### Computed minimum optical phonon frequency and Fermi velocity for crystals that contain molybdenum

Each row of the table is one of 8 crystals that contain molybdenum. The columns give the minimum optical phonon frequency and Fermi velocity. These are results of RPBE calculations in SIESTA.

```
crystal  structure  min. optical phonon at Γ (cm⁻¹)  mean Fermi velocity (×10⁵ m/s)
NbMoN2      P4/mmm                          −317.18                            5.32
ZrW2Mo        P2/m                           129.39                            4.76
HfMoN2       P-3m1                           139.26                            3.72
TaWMo2        P2/m                           141.51                            7.24
RuMo        P4/mmm                           146.47                            5.77
MoSiC2       P-4m2                           204.16                            3.76
TiMoN2       P-3m1                           211.35                            3.54
MoC        WC type                           516.34                            5.45
```

The highest Fermi velocity in the table belongs to TaWMo2, at 7.24 ×10⁵ m/s. The lowest belongs to TiMoN2, at 3.54 ×10⁵ m/s. In this table the minimum optical phonon frequency and the Fermi velocity show no clear relation. 3 crystals in the table contain nitrogen. Their mean Fermi velocity is 4.19 ×10⁵ m/s. The mean for the others is 5.40 ×10⁵ m/s.

Check the phonon table for negative frequencies. Each one stands for an imaginary frequency. Their presence means that this form of the structure is not stable.